## Distance to the site's neighbours and change in volume per atom of point defects in crystals that contain nitrogen

The distance to the site's neighbours and change in volume per atom shown below were not measured but calculated, with PBE in VASP 6.6.1, for 13 point defects in crystals that contain nitrogen.

\begin{tabular}{lrrrr}
\hline
crystal & crystal structure & defect & mean distance to neighbours (Å) & change in volume (\%) \\
\hline
Sc2AlN3 & I4/mmm & 16.7\% Se & 2.7527 & 33.9 \\
Ta2Nb3N5 & C2 & 20\% As & 2.4476 & 13.2 \\
TaNbN2 & Cm & Hf-doped, cell of 24 atoms & 2.2637 & 0.7 \\
NbVN2 & P-6m2 & 25\% Zr & 2.2576 & 1.8 \\
Sc2Al2InN5 & R3m & 6.67\% O & 2.2441 & 0.0 \\
TaMo2N3 & Pmm2 & 25\% Nb & 2.2090 & -0.1 \\
MoN & WC type & 5.56\% W & 2.1623 & 0.1 \\
Si5GeN8 & R-3m & Sn-doped, cell of 28 atoms & 2.0808 & 4.7 \\
ScAl5N6 & R32 & 8.33\% C & 2.0662 & 1.4 \\
Si3Ge9N16 & P1 & Sn-doped, cell of 28 atoms & 2.0155 & 2.5 \\
Al2PN & R3m & Ga-doped, cell of 28 atoms & 2.0147 & 0.2 \\
AlGa5N6 & P31m & 16.7\% C & 1.9799 & 2.2 \\
Ge3N4 & P6\_3/m & O-doped, cell of 28 atoms & 1.9359 & 1.9 \\
\hline
\end{tabular}

If we sort the table by change in volume per atom, Sc2AlN3 with 16.7% Se comes out on top with 33.9 %, and TaMo2N3 with 25% Nb sits at the bottom with -0.1 %. If we compare the change in volume per atom with the distance to the site's neighbours, no clear pattern appears in these data.